Table of surface energy and work function for films that contain antimony

This table holds 15 films that contain antimony. Each row gives the surface energy and work function, calculated with PBEsol in GPAW.

```
crystal          crystal structure    film  surface energy (J/m²)  work function (eV)
TaNbSb2(010)                  Imm2   3.7 Å                   1.52                 4.9
ScNi2Sb(110)               Heusler   4.4 Å                   1.25                 3.7
InNi2Sb(100)                Pmn2_1   3.8 Å                   1.11                 4.3
ZnNiSb(110)           half-Heusler  10.3 Å                   1.09                 4.6
CeAuSb2(100)                P4/nmm   8.8 Å                   0.99                 4.0
CrSb2(001)                    Pnnm   7.9 Å                   0.99                 4.3
BaMn2Sb2(101)               I4/mmm   4.2 Å                   0.75                 4.1
BaPtSb(11-20)                P-6m2   4.5 Å                   0.68                 3.6
ZnSiSbAs(11-20)                R3m   6.1 Å                   0.62                 5.0
AgSbTe2(11-20)                R-3m   8.6 Å                   0.43                 4.4
SnSb(100)                     Pmna  12.0 Å                   0.40                 4.2
NiSnSb2(11-20)                 R3m   6.3 Å                   0.34                 4.5
CuSbS2(100)                 Pmn2_1   5.8 Å                   0.33                 4.3
SbSe3(100)                  P4/mmm   5.8 Å                   0.31                 5.4
AuSn2Sb2(100)                 Aea2   9.9 Å                   0.30                 4.2
```

- In this table the surface energy and the work function show no clear relation.
- The mean surface energy is 0.35 J/m² for the 3 crystals that contain tin and 0.84 J/m² for all others.
- The surface energy of TaNbSb2(010) is 1.52 J/m². This is the highest value here. The lowest value belongs to AuSn2Sb2(100), at 0.30 J/m².